Table below has 9 films with (11-20) faces that contain selenium. Columns: electron affinity, band gap and ionisation energy. All values calculated with HSE06@PBE in GPAW. Geometry came from an earlier relaxation with r2SCAN, not with the method used here.

| crystal | crystal structure | film | electron affinity (eV) | band gap (eV) | ionisation energy (eV) |
|---|---|---|---|---|---|
| Ca3SeS2(11-20) | P-6m2 | 10.0 Å | 2.055 | 3.0 | 5.0 |
| Ca2TeSe(11-20) | R3m | 4.7 Å | 2.555 | 3.3 | 5.9 |
| MgZnSeS(11-20) | R3m | 4.0 Å | 3.002 | 4.0 | 7.0 |
| MgPbTeSe(11-20) | R3m | 4.3 Å | 3.066 | 2.6 | 5.6 |
| MgSe(11-20) | wurtzite | 10.6 Å | 3.089 | 3.7 | 6.8 |
| Cd2TeSe(11-20) | P3m1 | 4.4 Å | 3.315 | 2.9 | 6.2 |
| MgCd2Te2Se(11-20) | P3m1 | 6.7 Å | 3.427 | 2.5 | 5.9 |
| Sn3TeSe2(11-20) | P-3m1 | 8.7 Å | 3.646 | 1.1 | 4.8 |
| Ge2SnTe2Se(11-20) | P3m1 | 8.4 Å | 3.916 | 1.1 | 5.1 |

Electron affinity runs from 2.055 eV for Ca3SeS2(11-20) up to 3.916 eV for Ge2SnTe2Se(11-20). Trend: larger electron affinity, smaller band gap. It holds for most rows, not all. MgZnSeS(11-20) is an exception with respect to Ca3SeS2(11-20). Its electron affinity is larger (3.002 eV against 2.055 eV), but its band gap is larger (4.0 eV against 3.0 eV). Of these crystals, 6 contain tellurium. Their electron affinities average 3.321 eV, against 2.715 eV for the others.